Shear modulus, longitudinal speed of sound and mean nearest-neighbour distance of crystals of space group Pm

Consider the 16 crystals of space group Pm in the table below, whose shear modulus, longitudinal speed of sound and mean nearest-neighbour distance have been obtained from PET-OMAD-S calculations run in UPET. It should be kept in mind that such calculations cannot tell us whether every one of these crystals can be made. Some are known only on paper.

```
crystal	shear modulus (GPa)	longitudinal speed of sound (km/s)	mean nearest-neighbour distance (Å)
Ta2W2Si5Ge3	135	5.91	2.650
TiPtSiGe	50	4.84	2.526
HfNb3Si4	97	6.22	2.525
TaNbAs2	42	4.82	2.509
ZrNbPd2Si4	44	5.53	2.503
Zn3PbTeSe2S	18	3.34	2.477
Al3GaSb2AsP	32	4.99	2.466
PdPt3Si4	65	4.84	2.420
Al5InAs3P3	36	5.84	2.409
In4As2PN	28	4.27	2.383
Al4AsP3	35	6.66	2.337
ScRh6Te2C2	30	4.38	2.171
Ta2NbCN2	159	6.45	2.089
TiTaNbCN2	136	6.94	2.088
Al2GaBP2N2	74	8.19	1.867
Al3Ga2B3N8	140	9.93	1.701
```

The shear modulus is highest for Ta2NbCN2, at 159 GPa, and lowest for Zn3PbTeSe2S, at 18 GPa. Broadly speaking, the crystals with a higher shear modulus are also those with a higher longitudinal speed of sound, though the link is a tendency rather than a rule. One exception is PdPt3Si4 compared with Al4AsP3. Its shear modulus of 65 GPa exceeds the 35 GPa of Al4AsP3, while its longitudinal speed of sound of 4.84 km/s is lower than the 6.66 km/s of Al4AsP3. The same kind of reversal occurs for TiPtSiGe relative to Al5InAs3P3. Here TiPtSiGe is the crystal with the higher shear modulus, 50 GPa as opposed to 36 GPa, while its longitudinal speed of sound turns out to be lower than that of Al5InAs3P3 (4.84 km/s against 5.84 km/s). For the 4 crystals that contain tantalum, the shear modulus averages 118 GPa, whereas the remaining crystals have a mean of 54 GPa.